Calculated maximum gap near the Fermi level and maximum atomic spin moment of point defects in crystals that contain gallium

The table below lists the maximum gap near the Fermi level and maximum atomic spin moment of 9 point defects in crystals that contain gallium, all calculated with r2SCAN in GPAW. These calculations start from structures that had already been relaxed with PBE.

```
crystal	crystal structure	defect	max. gap near the Fermi level (eV)	max. spin moment of an atom (μB)
Al5GaAsP5	Pmm2	P-on-Al antisite (next to 4 P), cell of 24 atoms	0.719	0.0
GaP	zinc blende	P vacancy, cell of 31 atoms	1.065	0.1
GaInSe2	–	Cd-doped, sheet, cell of 36 atoms	1.157	0.1
Al3GaP4	P-43m	P interstitial, cell of 33 atoms	0.451	0.1
GaTe	–	Sb-doped, sheet, cell of 36 atoms	1.288	0.1
Ga3AlAs4	P3m1	Ga vacancy (site 1 of 3), cell of 31 atoms	0.684	0.2
GaAlN2	R-3m	12.5% C	1.619	0.2
GaAlP2	R3m	P vacancy (next to 3 Al and 1 Ga), cell of 27 atoms	1.173	0.2
VGaC2	R3m	C vacancy (next to 1 Ga and 3 V), cell of 27 atoms	0.312	0.5
```

The maximum gap near the Fermi level ranges from 0.312 eV for the C vacancy in VGaC2 up to 1.619 eV for GaAlN2 with 12.5% C. Sorting by maximum atomic spin moment does not bring the maximum gap near the Fermi level into any recognisable order.